The table holds 14 crystals that contain sulfur. It lists their band gaps. GPAW 26.7.0 was used to compute these with LDA. The geometry of each crystal was first relaxed with PBE. The mean atomic mass does not come from the calculations. The formula fixes it.

```
crystal        structure  mean atomic mass (u)  band gap (eV)
SnPbSO2             Amm2                 77.99            0.0
Hf3As2S3           P-62m                 97.69            0.0
Zn3Hg3Te2Se3S       P31m                110.17            0.0
Sn2Pb2TeSeS2        Pmm2                115.31            0.0
FeTeS             P2_1/c                 71.83            0.0
Ge2TeS                Pm                 76.23            0.4
TaPb2BiS6           C2/m                 99.67            0.4
Al2GaInS6             Cm                 43.09            0.7
SrScCuS3            Cmcm                 48.72            0.8
CdZnS2               R3m                 60.48            1.0
Ca2Zn2SeS3          P3m1                 48.26            1.4
Mg5Zn3SeS7          P3m1                 38.82            1.7
LiInS2            Pna2_1                 46.47            2.0
Mg2SeS              P3m1                 39.91            2.4
```

Crystals with a higher mean atomic mass mostly have a smaller band gap. This is a tendency, not a strict rule. An exception: TaPb2BiS6 has a mean atomic mass of 99.67 u, above the 71.83 u of FeTeS. Its band gap, 0.4 eV, is larger than the 0.0 eV of FeTeS. CdZnS2 and Al2GaInS6 are also an exception. CdZnS2 has the higher mean atomic mass, with 60.48 u against 43.09 u. Yet its band gap is larger, with 1.0 eV against 0.7 eV. 4 crystals contain tellurium. Their mean band gap is 0.1 eV. The mean for the others is 1.0 eV.